Here I report calculated minimum direct gap, mean nearest-neighbour distance, electron affinity and energy above the bulk for 11 sheets that contain selenium. All values come from rev-vdW-DF2 calculations carried out in VASP 6.6.1.

```
crystal              form  minimum direct gap (eV)  mean nearest-neighbour distance (Å)  electron affinity (eV)  energy above the bulk (J/m²)
WSe2             2 layers                     1.56                                2.545                    3.91                          0.37
PtSe2        single layer                     1.49                                2.523                    4.58                          0.42
Ga2Se5           2 layers                     1.44                                2.447                    4.24                          0.30
BiSb3Te3Se3  single layer                     0.93                                2.907                    4.81                          0.36
Sn3Se4S2         2 layers                     0.69                                2.655                    5.53                          0.29
Sc4Te5Se         2 layers                     0.41                                2.800                    5.09                          0.35
Hf2TiSe3S3   single layer                     0.19                                2.528                    5.58                          0.34
Ge2Bi2Se5    single layer                     0.83                                2.844                    5.02                          0.32
BiSbTeSe2        2 layers                     0.57                                2.923                    5.02                          0.36
MoSe2            5 layers                     1.43                                2.539                    4.34                          0.37
Sb6Te7Se2    single layer                     0.91                                2.937                    4.60                          0.35
```

As a rule, though not without exceptions, the crystals with a larger electron affinity are those whose minimum direct gap is smaller. An exception is found for PtSe2 and Ga2Se5: the electron affinity of PtSe2 is larger (4.58 eV against 4.24 eV), yet its minimum direct gap is larger (1.49 eV against 1.44 eV). I find a similar electron affinity for PtSe2 and Sb6Te7Se2, 4.58 eV against 4.60 eV, while the minimum direct gap separates them clearly, 1.49 eV against 0.91 eV.